Shear modulus, elastic constant C44 and density across crystals of space group P-3m1 that contain carbon

These are calculated values, not measured ones: shear modulus, elastic constant C44 and density for 13 crystals of space group P-3m1 that contain carbon, computed with MACE-MPA-0 using MACE. The mean atomic mass column needs no calculation, since it is fixed by the formula.

```
crystal     mean atomic mass (u)  shear modulus (GPa)  C44 (GPa)  density (g/cm³)
Rb4CoAuC4                   64.6                14.56          6              4.1
Nb3CO2                      53.8                58.08         42              7.9
Ta2NbSiC2                   84.5                63.70         52             10.6
Ta3Nb3P4C2                  80.8                67.51         68              9.5
Nb6CN2                      66.4                77.18         61              8.0
HfW2CN2                     97.7                83.52         72             14.9
Hf8Al2C3N3                  97.5               119.17        121             11.5
HfNb2CN2                    67.4               122.02        151              9.8
Nb2VCN2                     46.1               132.86        177              7.4
NbV2C3                      38.5               184.47        229              6.5
Ta3Nb3B4C2                  74.1               188.46        228             10.3
TaNb2C3                     67.1               190.75        222              9.8
Ta2NbC3                     81.8               203.99        233             12.1
```

There is a tendency for the shear modulus to be higher where the elastic constant C44 is higher. The trend breaks for NbV2C3 and TaNb2C3. Although NbV2C3 has the higher elastic constant C44 of the two (229 GPa and 222 GPa), its shear modulus is lower, at 184.47 GPa against 190.75 GPa. Rb4CoAuC4 sits at the low end with an elastic constant C44 of 6 GPa, and Ta2NbC3 at the high end with 233 GPa. The 10 crystals that contain niobium have a mean elastic constant C44 of 146 GPa, against 66 GPa for the rest.